Density of states near the Fermi level and Fermi velocity of crystals of two elements

For 10 crystals of two elements we have calculated the density of states near the Fermi level and Fermi velocity with HSEsol, using the unnamed plane-wave code, and the results are collected in the following table. All crystal structures were first relaxed with a different method, namely r2SCAN, and then used in these calculations. The mean atomic mass needs no calculation of this kind, since the formula determines it.

```
crystal	structure	DOS within 0.2 eV of the Fermi level (states/eV per atom)	mean atomic mass (u)	mean Fermi velocity (×10⁵ m/s)
Pd2Mo	I4/mmm	0.521	103	2.95
Pd2W	I4/mmm	0.363	132	2.63
CrAl	P4/nmm	0.289	39	5.07
RhRu	P4/nmm	0.817	102	7.05
IrRu	P4/nmm	0.712	147	7.81
MgB2	P6/mmm	0.197	15	9.36
PdRu	P4/nmm	0.784	104	6.07
TaPd2	I4/mmm	0.320	131	5.95
NiRu	P4/nmm	0.975	80	4.90
NbPd2	I4/mmm	0.400	102	5.22
```

Of all the crystals in the table, MgB2 has the highest Fermi velocity, 9.36 ×10⁵ m/s, and Pd2W the lowest, 2.63 ×10⁵ m/s. Between the Fermi velocity and the mean atomic mass no clear relation can be seen in this table. If we separate the 5 crystals that contain palladium from the rest, the mean Fermi velocity is 4.56 ×10⁵ m/s in the first group and 6.84 ×10⁵ m/s in the second.